For 12 crystals that contain arsenic, the volume per atom and band gap were calculated with vdW-DF3-opt2 using Quantum ESPRESSO 7.5, and the results are collected below. Mean atomic masses follow directly from the formulas and are not calculation results.

| crystal | structure | volume per atom (Å³) | band gap (eV) | mean atomic mass (u) |
|---|---|---|---|---|
| B4As3N | P-43m | 11.636 | 0.18 | 35 |
| BAs | zinc blende | 13.892 | 1.19 | 43 |
| Mg2SiGeAs4 | I-4 | 24.451 | 0.92 | 56 |
| ZnAlAsSe | R3m | 23.015 | 1.22 | 62 |
| MgGeAs2 | I-42d | 25.119 | 0.50 | 62 |
| Zn3Al3Sb2AsSe3 | Cm | 25.140 | 0.43 | 69 |
| CuGeAsSe | R3m | 22.026 | 0.00 | 73 |
| ZnSiSbAs | I2_12_12_1 | 24.641 | 0.25 | 73 |
| NbAs | I4_1md | 17.412 | 0.00 | 84 |
| CuGeAsTe | R3m | 24.976 | 0.00 | 85 |
| Ga2In4Sb3As3 | P3m1 | 30.216 | 0.00 | 99 |
| In4CuAgAs2Te4 | C222 | 31.146 | 0.00 | 108 |

A higher mean atomic mass mostly goes with a smaller band gap, though not in every case. Compared with B4As3N, ZnAlAsSe has a higher mean atomic mass (62 u versus 35 u) and yet a larger band gap (1.22 eV versus 0.18 eV). The 3 crystals that contain copper have a mean band gap of 0.00 eV, the others one of 0.52 eV. Calculations of this kind do not show whether all of these crystals can be made. Some of them exist only on paper.